### Calculated volume per atom, formation energy and density of crystals that contain titanium

VASP was used with PBE to calculate the volume per atom, formation energy and density of 14 crystals that contain titanium. The table gives the results. The mean atomic mass comes from the formula alone. No calculation is needed for it.

\begin{tabular}{lrrrrr}
\hline
crystal & structure & volume per atom (Å³) & formation energy (eV/atom) & mean atomic mass (u) & density (g/cm³) \\
\hline
Hf3TiS8 & P-4m2 & 19.933 & -1.20 & 69.98 & 5.830 \\
Zr2TiPb3O9 & Cm & 14.291 & -2.44 & 66.39 & 7.715 \\
Ti3SiO8 & Immm & 9.997 & -2.89 & 24.97 & 4.148 \\
HfTiS4 & P2\_1/m & 19.021 & -1.32 & 59.10 & 5.159 \\
SrTiSnPbO6 & F-43m & 13.164 & -2.25 & 55.74 & 7.031 \\
HfTi2NbO8 & C2/m & 11.555 & -3.03 & 41.26 & 5.929 \\
Ba3Ti4PbO12 & I4mm & 13.673 & -2.91 & 50.13 & 6.088 \\
TiAlCu2 & P4/mmm & 14.076 & -0.18 & 50.49 & 5.956 \\
TiPbAsN & P3m1 & 19.966 & -0.44 & 86.00 & 7.152 \\
Ti3CoPd2Ge3 & Amm2 & 15.175 & -0.64 & 70.36 & 7.699 \\
TiNbO4 & Pmn2\_1 & 11.354 & -2.81 & 34.13 & 4.992 \\
PbTiO3 & Imma & 12.496 & -2.30 & 60.61 & 8.055 \\
TiTaSiGe & Cm & 16.045 & -0.34 & 82.38 & 8.526 \\
TiZnBi2O6 & Amm2 & 15.657 & -1.79 & 62.72 & 6.652 \\
\hline
\end{tabular}

In most pairs of crystals, the one with the larger volume per atom also has the higher mean atomic mass. HfTiS4 is an exception. Its volume per atom is larger than that of Zr2TiPb3O9, 19.021 Å³ against 14.291 Å³. Yet its mean atomic mass is lower, 59.10 u against 66.39 u. The tendency fails for TiAlCu2 and PbTiO3 too. With 14.076 Å³ against 12.496 Å³, TiAlCu2 has the larger volume per atom. Its mean atomic mass, 50.49 u, is lower than the 60.61 u found for PbTiO3. The volume per atom ranges from 9.997 Å³ for Ti3SiO8 to 19.966 Å³ for TiPbAsN. Of the crystals listed, 8 contain oxygen. Their volume per atom averages 12.773 Å³, against 17.369 Å³ for the others.